Calculated values (HSE06@PBE, GPAW 26.7.0) of the minimum direct gaps are tabulated for 20 crystals of three elements. The calculations used structures previously relaxed with r2SCAN+D3(BJ). The mean atomic mass requires no calculation beyond the formula.

```
crystal    structure  mean atomic mass (u)  minimum direct gap (eV)
Bi3SbTe6          Pm                   151                    0.695
NbCl3O      P4_2/mnm                    43                    4.122
TeH2O4    P2_12_12_1                    28                    3.542
MoTe4Br          P-1                   114                    1.210
Mo3TeSe5          Cm                    90                    1.843
Sb2TeS2       I4_1md                    87                    1.956
LiHO          P4/nmm                     8                    6.185
In6Se5S           Cm                    93                    1.091
SbI3Cl8          P-1                    66                    2.130
AlClO           Pmmn                    26                    7.623
Mo2TeS3           Cm                    69                    1.822
GaB2N3           R32                    22                    2.040
AlB7P8          Fmm2                    22                    1.255
Ga2TeS2       I4_1md                    66                    3.065
HfSnS4          P3m1                    71                    2.686
MoTeSe        P6_3mc                   101                    1.672
ZnSn7O8         Pmm2                    64                    1.910
Ga6TeSe5          Cm                    78                    1.522
Hf2Se3S           Pm                   104                    1.544
AuAsF4          Cmmm                    58                    2.567
```

AlClO has the largest minimum direct gap (7.623 eV) and Bi3SbTe6 the smallest minimum direct gap (0.695 eV). As a rule, the minimum direct gap falls as the mean atomic mass rises in this table. HfSnS4 and AlB7P8 run against this. HfSnS4 has the higher mean atomic mass (71 u against 22 u), but its minimum direct gap, 2.686 eV, is larger than the 1.255 eV of AlB7P8. Averaged over the 5 crystals that contain oxygen, the minimum direct gap is 4.676 eV. Over the remaining crystals it is 1.807 eV.